The table below lists the minimum direct gap and ionisation energy of 12 films with (100) faces, as they were calculated with TPSS in VASP. The atomic positions and cells had been relaxed with r2SCAN before the present calculations were made.

```
crystal,crystal structure,film,minimum direct gap (eV),ionisation energy (eV)
HfO2(100),rutile,12.0 Å,4.3,7.67
ThSO(100),P4/nmm,3.9 Å,3.6,6.56
LaLuO3(100),P2_1/m,11.9 Å,3.5,5.21
SiGeO4(100),Cmmm,15.3 Å,3.1,8.01
GaAlN2(100),Pca2_1,13.6 Å,2.4,5.58
HfSnO4(100),P2_1/m,11.3 Å,2.3,6.89
AlGa2Sb3(100),Imm2,4.3 Å,1.4,4.94
Mg2SeS(100),Pmmn,9.4 Å,1.4,4.92
Pb2SeS(100),P4/nmm,8.6 Å,1.3,4.49
RbO(100),Immm,10.4 Å,1.1,2.00
Sn3TeSe2(100),Immm,8.7 Å,0.5,4.35
Sc5InN6(100),C2/m,14.3 Å,0.3,3.32
```

Where the minimum direct gap was larger, the ionisation energy was mostly higher too. This did not hold for LaLuO3(100) and HfSnO4(100). The minimum direct gap of LaLuO3(100) was larger (3.5 eV against 2.3 eV), while its ionisation energy was lower (5.21 eV against 6.89 eV). The minimum direct gap ranged from 0.3 eV for Sc5InN6(100) to 4.3 eV for HfO2(100).